The following table holds results for 10 crystals that contain selenium, namely their density and volume per atom. These were computed with optPBE-vdW in VASP 6.6.1.

```
crystal,structure,density (g/cm³),volume per atom (Å³)
Nb5Se3S,Cm,7.20,18.792
Hf5Se3S,Cm,10.16,21.085
ZnSe,P6_222,5.52,21.721
NbSe2,R3m,5.99,23.168
ZnCuAgSiSe4,I-4,5.07,23.762
Be2Hg3Se4S,I-4m2,6.62,24.288
HfTiSe4,P2/m,6.09,24.646
Zn2AlAgSe4,I-42m,4.88,24.751
CuAgHgSiSe4,I-4,5.86,25.351
ZnAlSbSe,R3m,4.44,27.428
```

The two ends of the density column are Hf5Se3S, whose value of 10.16 g/cm³ is the highest, and ZnAlSbSe, whose value of 4.44 g/cm³ is the lowest. In this table, a higher density mostly goes along with a smaller volume per atom.

ZnSe and Be2Hg3Se4S are one counterexample. The density of Be2Hg3Se4S (6.62 g/cm³) is higher than that of ZnSe (5.52 g/cm³), but the volume per atom of Be2Hg3Se4S (24.288 Å³) is larger than that of ZnSe (21.721 Å³). That Be2Hg3Se4S is denser than ZnSe while having the larger volume per atom follows from the masses involved. The mean atomic mass is 96.77 u for Be2Hg3Se4S and 72.18 u for ZnSe, and because density is mean atomic mass over volume per atom, the heavier atoms of Be2Hg3Se4S make it the denser one. The 3 crystals that contain sulfur have a mean density of 7.99 g/cm³, against 5.41 g/cm³ for the rest.